### The distance to the site's neighbours and change in volume per atom of point defects in crystals that contain copper

The table below holds the distance to the site's neighbours and change in volume per atom of 11 point defects in crystals that contain copper, obtained from PBEsol calculations performed in VASP.

\begin{tabular}{lrrrr}
\hline
crystal & crystal structure & defect & mean distance to neighbours (Å) & change in volume (\%) \\
\hline
Li2CuO2 & Immm & Ag-doped, cell of 25 atoms & 2.121 & 2.920 \\
Ba2CuClO2 & R-3m & Cd-doped, cell of 24 atoms & 2.121 & 1.823 \\
GaCuPCl & I2\_12\_12\_1 & 12.5\% Zn & 2.295 & 1.130 \\
Cu3Ag2Se4 & P-43m & Mg-doped, cell of 36 atoms & 2.443 & -0.019 \\
NiCu3 & Cu3Au type & 16.7\% Mn & 2.518 & 2.164 \\
SrMgCuSb2 & P3m1 & Si-doped, cell of 30 atoms & 2.546 & -1.407 \\
In2CuAgTe4 & I-4 & Ti-doped, cell of 32 atoms & 2.672 & -0.908 \\
Nb2AlCu & Pmmm & 12.5\% Ga, −0.5\% biaxial strain in the (001) plane & 2.796 & 0.074 \\
Ti2CuAu & P4mm & 12.5\% Zr & 2.937 & 2.541 \\
LaCu5 & P6/mmm & 16.7\% Hf & 3.051 & -2.296 \\
LaCuSO & P4/nmm & Cl-doped, cell of 32 atoms & 3.184 & 3.960 \\
\hline
\end{tabular}

NiCu3 with 16.7% Mn and Si-doped SrMgCuSb2 have nearly the same distance to the site's neighbours (2.518 Å and 2.546 Å) but clearly different changes in volume per atom (2.164 % and -1.407 %). Across these crystals, the change in volume per atom does not follow the distance to the site's neighbours in any evident way.